# Computed elastic constant C11, formation energy and heat capacity at 300 K for crystals that contain cadmium

In this table, 12 crystals that contain cadmium appear with their elastic constant C11, formation energy and heat capacity at 300 K. None of the numbers were measured. All were calculated with PET-OMAD-S in UPET 0.3.1. Some of these crystals exist only on paper. The calculations do not tell whether all of them can be made.

```
crystal     structure  C11 (GPa)  formation energy (eV/atom)  isobaric heat capacity at 300 K (J/(K·mol of atoms))
CdHgS2            R3m       86.4                      −0.408                                                    23
BeCd2Te2S       I-4m2       83.8                      −0.416                                                    23
CaCd2Sb2        P-3m1       82.2                      −0.462                                                    25
Cd2SeS          P-4m2       81.7                      −0.594                                                    24
ZnBeCdTe3        P3m1       74.5                      −0.321                                                    23
ZnCdTe2         P-4m2       70.8                      −0.382                                                    24
MgCd2Te2Se       P3m1       62.9                      −0.604                                                    24
Cd4TeSe3        P-43m       58.3                      −0.508                                                    24
MgCdTe2           R3m       56.7                      −0.600                                                    24
Al2CdSe4          I-4       53.3                      −0.769                                                    23
CdAs2          I4_122       46.8                      −0.041                                                    24
K4CdP2           R-3m       29.1                      −0.339                                                    25
```

At the top end of the formation energy range stands CdAs2 with −0.041 eV/atom. The bottom end is Al2CdSe4 with −0.769 eV/atom. As far as this table goes, formation energy does not follow heat capacity at 300 K in any clear way.